**Table of Young's modulus and maximum zone-centre phonon frequency without LO shift for crystals that contain tin**

Calculations with SevenNet-0 in SevenNet gave the Young's modulus and maximum zone-centre phonon frequency without LO shift of 8 crystals that contain tin, which are listed in the table. Some of the crystals listed here exist only on paper. The calculations did not establish whether each of them can be made.

```
crystal     structure  Young's modulus (GPa)  max. phonon at Γ, no LO shift (cm⁻¹)
TaSn2BiO6         R-3                     67                                 654.1
LiGaSn2O6          R3                    143                                 620.0
GeSnCO            R3m                     55                                 547.6
Mg2SnF6         P-62m                     59                                 413.3
Mg2SiSnAs4        I-4                     40                                 329.6
Ti5SnP6          C2/m                    122                                 323.9
Ge3Sn2Pb3          Pm                     22                                 189.6
PrLuSn6        P4/mmm                     16                                  80.2
```

Where the Young's modulus was higher, the maximum zone-centre phonon frequency without LO shift was mostly higher too. Not every pair followed it. Ti5SnP6 had a higher Young's modulus than GeSnCO (122 GPa against 55 GPa), but a maximum zone-centre phonon frequency without LO shift of 323.9 cm⁻¹, which was lower than the 547.6 cm⁻¹ of GeSnCO. LiGaSn2O6 came out with the highest Young's modulus (143 GPa), while PrLuSn6 had the lowest (16 GPa).